Point defects in crystals that contain aluminium and their computed distance to the site's neighbours, maximum gap near the Fermi level and maximum atomic spin moment

The values of distance to the site's neighbours, maximum gap near the Fermi level and maximum atomic spin moment below were calculated, not measured. They cover 13 point defects in crystals that contain aluminium and were obtained with r2SCAN in VASP.

\begin{tabular}{lrrrrr}
\hline
crystal & crystal structure & defect & mean distance to neighbours (Å) & max. gap near the Fermi level (eV) & max. spin moment of an atom (μB) \\
\hline
AlInP2 & P-4m2 & 12.5\% Pb & 2.695 & 0.8 & 0.1 \\
BaAlBO3F2 & P-62c & 25\% La & 2.826 & 6.9 & 0.6 \\
AlFeBi2O6 & R3 & Ti-doped, cell of 40 atoms & 2.045 & 1.6 & 4.1 \\
YSc3Al2N6 & Cm & 8.33\% C & 2.321 & 1.3 & 0.3 \\
AlGa4InP6 & P3m1 & Ti-doped, cell of 36 atoms & 2.422 & 0.5 & 0.7 \\
AlCuO2 & P6\_3/mmc & Pt-doped, cell of 32 atoms & 1.998 & 1.3 & 0.3 \\
Al2SiO5 & P-1 & Mg-doped, cell of 32 atoms & 2.025 & 6.5 & 0.1 \\
ScAlN2 & R-3m & Hg-doped, cell of 32 atoms & 2.278 & 0.4 & 0.1 \\
TaNbAl2O8 & Cm & 6.25\% P & 2.331 & 1.5 & 0.3 \\
LaY2AlO6 & R3 & Sr-doped, cell of 30 atoms & 2.498 & 4.5 & 0.1 \\
Al3GaO6 & R3 & 8.33\% Sn & 2.164 & 3.6 & 0.3 \\
AlGa5N6 & R3 & 10\% Fe & 1.972 & 1.7 & 3.9 \\
ScAlO3 & R3c & 25\% Zr & 2.180 & 5.0 & 0.5 \\
\hline
\end{tabular}

The largest distance to the site's neighbours belongs to BaAlBO3F2 with 25% La. The smallest belongs to AlGa5N6 with 10% Fe. Between the maximum atomic spin moment and the distance to the site's neighbours, this table shows no clear connection.